Point defects in crystals that contain hafnium compared by change in volume per atom and density of states near the Fermi level

The values in the following table, the change in volume per atom and density of states near the Fermi level of 12 point defects in crystals that contain hafnium, were obtained from PBEsol calculations in the unnamed plane-wave code.

| crystal | crystal structure | defect | change in volume (%) | DOS within 0.4 eV of the Fermi level (states/eV per atom) |
|---|---|---|---|---|
| Hf3Ge2 | P4/mbm | V-doped, cell of 30 atoms | −1.3 | 0.6 |
| ZrHfMo4 | F-43m | 25% W | 0.5 | 0.6 |
| HfTiIr2Si4 | Pm | Pt-doped, cell of 32 atoms | 0.5 | 0.5 |
| Hf5Si3 | P6_3/mcm | 10% Zr | 0.4 | 0.5 |
| ZrHf4Ti2IrSi8 | Pm | Ni-doped, cell of 32 atoms | −0.2 | 0.4 |
| Hf2Ge | I4/mcm | Sb-doped, cell of 24 atoms | 1.7 | 0.4 |
| HfTi2N3 | P-3m1 | F-doped, cell of 24 atoms | 1.7 | 0.4 |
| ZrHf2Ti2N5 | C2/m | Nb-doped, cell of 30 atoms | 0.6 | 0.4 |
| HfTiSi2Ge2 | F222 | Mn-doped, cell of 36 atoms | −1.0 | 0.3 |
| HfTi2CN2 | I4/mmm | Se-doped, cell of 30 atoms | 4.9 | 0.3 |
| Hf2CN | P-3m1 | Zr-doped, cell of 36 atoms | 0.2 | 0.3 |
| Zr3HfCN3 | Amm2 | Ti-doped, cell of 32 atoms | −0.9 | 0.3 |

The density of states near the Fermi level does not follow the change in volume per atom in any clear way here.